The table brings together 15 point defects in crystals that contain oxygen and their gap between filled and empty levels and maximum atomic spin moment, every figure the result of a calculation with PBEsol+U, run in SIESTA 5.4.2. The crystal structures had already been relaxed with PBE before these calculations were made.

| crystal | crystal structure | defect | gap between filled and empty levels (eV) | max. spin moment of an atom (μB) |
|---|---|---|---|---|
| AlInCu2O4 | C2/m | 12.5% Pd | 0.1 | 0.4 |
| MgZnO2 | R-3m | Cu-doped, +1% biaxial strain in the (0001) plane, cell of 28 atoms | 0.0 | 0.6 |
| LiCuPO4 | P-1 | F-doped, cell of 28 atoms | 0.0 | 0.6 |
| MgSiO3 | C2/m | Cu-doped, cell of 30 atoms | 1.9 | 0.6 |
| SrTi3Pb2O9 | P4mm | 16.7% V | 0.3 | 0.9 |
| ZrTiO4 | Pmn2_1 | V-doped, cell of 24 atoms | 1.2 | 1.0 |
| VS2O8 | R3 | O vacancy (site 3 of 8), cell of 32 atoms | 1.4 | 1.1 |
| NiO | R-3m | O vacancy, cell of 27 atoms | 1.9 | 1.6 |
| ZnGeO3 | R-3 | 25% Cr | 0.0 | 2.4 |
| VCrO4 | Cmcm | 25% Mo | 0.0 | 3.0 |
| MnNiO3 | R-3 | 25% Mg | 0.0 | 3.2 |
| Mn3Cd2O8 | P6_3mc | F-doped, cell of 26 atoms | 0.4 | 3.9 |
| Ba2MnO3 | C2/c | O interstitial, cell of 25 atoms | 0.7 | 4.5 |
| ZnCdO2 | Cm | 11.1% Mn, +3% biaxial strain in the (10-10) plane | 0.0 | 4.5 |
| Mg2Zn2CdO5 | R3m | 25% Mn | 0.0 | 4.6 |

In this table, the maximum atomic spin moment does not rise or fall in any consistent way with the gap between filled and empty levels. Mg2Zn2CdO5 with 25% Mn has the largest maximum atomic spin moment in the table, 4.6 μB, and AlInCu2O4 with 12.5% Pd the smallest maximum atomic spin moment, 0.4 μB.